### A table of calculated substitution energy and distance to the site's neighbours for nitrogen-doped crystals that contain oxygen

Using SevenNet and SevenNet-0+D3(BJ), we determined the substitution energy and distance to the site's neighbours of 10 nitrogen-doped crystals that contain oxygen. The table summarizes these results.

```
crystal	crystal structure	defect	substitution energy (eV)	mean distance to neighbours (Å)
HgO	Pnma	N-doped, cell of 32 atoms	3.27	2.106
InGaZnO4	R3m	N-doped, cell of 28 atoms	4.26	2.115
NaLiNb2O6	R3	N-doped, cell of 40 atoms	4.94	2.190
MgZnO2	R-3m	N-doped, −1.5% biaxial strain in the (0001) plane, cell of 52 atoms	3.72	2.073
Y4ZnP4O	P-43m	N-doped, cell of 40 atoms	3.91	2.154
La5YO9	Cm	N-doped, cell of 30 atoms	5.02	2.384
CaSeO4	I4_1/a	N-doped, cell of 24 atoms	4.37	1.750
Gd2O3	Ia-3	N-doped, cell of 40 atoms	4.81	2.305
GeSn3O8	Pmmm	N-doped, cell of 24 atoms	4.67	2.075
Ba2LaRuO6	R-3	N-doped, cell of 30 atoms	3.71	1.730
```

In general, a larger distance to the site's neighbours went together with a higher substitution energy, although not in every case. One deviation concerned N-doped HgO and N-doped CaSeO4. Although N-doped HgO had the larger distance to the site's neighbours, with 2.106 Å against 1.750 Å, its substitution energy (3.27 eV) was lower than that of N-doped CaSeO4 (4.37 eV).

The substitution energy ranged from 3.27 eV for N-doped HgO to 5.02 eV for N-doped La5YO9. Despite a similar distance to the site's neighbours, 2.106 Å for N-doped HgO and 2.115 Å for N-doped InGaZnO4, their substitution energy differed markedly, at 3.27 eV and 4.26 eV.

Defect energies were computed for neutral defects, taking the pure elements as the reservoir for exchanged atoms.